The volume per atom and density of 11 crystals that contain boron were computed in the unnamed plane-wave code at the PBE level and are listed here. The mean atomic mass comes from the chemical formula, not from the calculations. PBE typically overestimates volumes slightly. The densities are therefore slightly too low.

<table>
<tr><th>crystal</th><th>structure</th><th>volume per atom (Å³)</th><th>mean atomic mass (u)</th><th>density (g/cm³)</th></tr>
<tr><td>HfB</td><td>P-3m1</td><td>14.1</td><td>95</td><td>11.14</td></tr>
<tr><td>InFe2B</td><td>P4/mmm</td><td>14.6</td><td>59</td><td>6.76</td></tr>
<tr><td>Zr4B</td><td>Im-3m</td><td>20.6</td><td>75</td><td>6.06</td></tr>
<tr><td>AlB2P3</td><td>P3m1</td><td>14.6</td><td>24</td><td>2.69</td></tr>
<tr><td>B4C3</td><td>P-43m</td><td>8.2</td><td>11</td><td>2.30</td></tr>
<tr><td>B2O</td><td>P-3m1</td><td>10.9</td><td>13</td><td>1.92</td></tr>
<tr><td>Si3B2</td><td>P4/mbm</td><td>11.5</td><td>21</td><td>3.06</td></tr>
<tr><td>HfB2</td><td>I4/mmm</td><td>11.7</td><td>67</td><td>9.47</td></tr>
<tr><td>Cs2BN2</td><td>P4/mmm</td><td>32.3</td><td>61</td><td>3.13</td></tr>
<tr><td>SrCuB5</td><td>P3m1</td><td>14.6</td><td>29</td><td>3.34</td></tr>
<tr><td>B12Bi</td><td>Fm-3m</td><td>8.5</td><td>26</td><td>5.11</td></tr>
</table>

- At 11.14 g/cm³, the density of HfB is the highest in the set, and at 1.92 g/cm³, that of B2O is the lowest.
- Where the mean atomic mass is higher, the density is usually higher too.
- Compare Cs2BN2 with B12Bi: the mean atomic mass is 61 u against 26 u, while the density is 3.13 g/cm³ against 5.11 g/cm³, so Cs2BN2 has the lower density despite the higher mean atomic mass.
- Cs2BN2 has heavier atoms than B12Bi yet the lower density. The explanation is its volume per atom of 32.3 Å³, against 8.5 Å³. Density is mean atomic mass divided by volume per atom, so a larger volume can outweigh heavier atoms.